# Calculated values of volume per atom, Debye temperature and estimated Vickers hardness for crystals of space group I-42m

The table below gives the volume per atom, Debye temperature and estimated Vickers hardness for 9 crystals of space group I-42m. All values were obtained from GFN1-xTB calculations carried out in tblite.

```
crystal    volume per atom (Å³)  elastic Debye temperature (K)  estimated Vickers hardness (GPa)
B4AsP3                     12.2                            866                             20.06
InB3P4                     15.2                            550                              9.44
Si7Sn                      22.9                            440                              6.11
Al4AsP3                    21.4                            438                              5.43
Al4As3P                    21.5                            354                              4.64
Al4SbAsP2                  22.2                            349                              4.48
Ga4SbAsP2                  24.3                            300                              4.76
Ga4SbAs2P                  24.7                            279                              4.42
In4SbP3                    28.1                            212                              2.77
```

Among the crystals considered, In4SbP3 has the largest volume per atom (28.1 Å³), whereas B4AsP3 has the smallest volume per atom (12.2 Å³). In general, the volume per atom decreases as the Debye temperature increases, so that a higher Debye temperature mostly goes with a smaller volume per atom. This trend is not without exceptions. Si7Sn has a higher Debye temperature than Al4As3P (440 K against 354 K), yet its volume per atom is larger (22.9 Å³ against 21.5 Å³). A mean volume per atom of 24.8 Å³ is found for the 4 crystals that contain antimony, and one of 18.6 Å³ for all others.